# Crystals that contain titanium: band gap and volume per atom

Each row gives one of 8 crystals that contain titanium, with the band gap and volume per atom calculated with PBEsol in VASP.

```
crystal                band gap (eV)  volume per atom (Å³)
Hf3TiO8 (P4/mmm)                 1.4                 10.21
PbTiO3 (Imma)                    1.5                 12.05
Ti3Pt3Si2Ge (P-6)                0.0                 14.84
SrTiO3 (R-3c)                    1.9                 11.81
TiFeSb (half-Heusler)            0.0                 16.87
TiAl8Cu3 (C222)                  0.0                 15.51
Sr2ZrTiO6 (P4/mbm)               2.0                 12.73
Ti2Ta (P3m1)                     0.0                 16.83
```

In most cases, a crystal with a larger volume per atom has a smaller band gap. Sr2ZrTiO6 runs against this: its volume per atom is larger than that of Hf3TiO8 (12.73 Å³ against 10.21 Å³), yet its band gap is larger (2.0 eV against 1.4 eV). Averaged over the 4 crystals that contain oxygen, the band gap is 1.7 eV, against 0.0 eV for the rest.